Calculations with r2SCAN in VASP provided the maximum gap near the Fermi level and maximum atomic spin moment of 8 point defects in crystals that contain titanium, which are listed in the table below. The crystal structures used in these calculations had previously been relaxed with PBEsol.

| crystal | crystal structure | defect | max. gap near the Fermi level (eV) | max. spin moment of an atom (μB) |
|---|---|---|---|---|
| Hf3TiO8 | I-42m | La-doped, cell of 24 atoms | 3.6 | 0.139 |
| Ba2SrTi3O9 | P4mm | Ba vacancy (site 2 of 2), cell of 29 atoms | 2.0 | 0.157 |
| La2Ti2O7 | Fd-3m | Nb-doped, cell of 44 atoms | 3.3 | 0.266 |
| Ti3Zn2O8 | R-3m | Zn-on-Ti antisite, cell of 26 atoms | 1.8 | 0.320 |
| BaCaTi2O6 | Amm2 | N-doped, cell of 30 atoms | 1.1 | 0.507 |
| Ti3GeO8 | C222 | 4.17% N | 1.3 | 0.533 |
| ZrTiSi2O8 | Pm | 6.25% N | 2.1 | 0.577 |
| MgTiO3 | R-3 | Ti-on-Mg antisite, cell of 40 atoms | 3.4 | 0.730 |

The maximum gap near the Fermi level ranges from 1.1 eV for N-doped BaCaTi2O6 to 3.6 eV for La-doped Hf3TiO8. Knowing the maximum gap near the Fermi level of a crystal in this table gives no clear indication of its maximum atomic spin moment.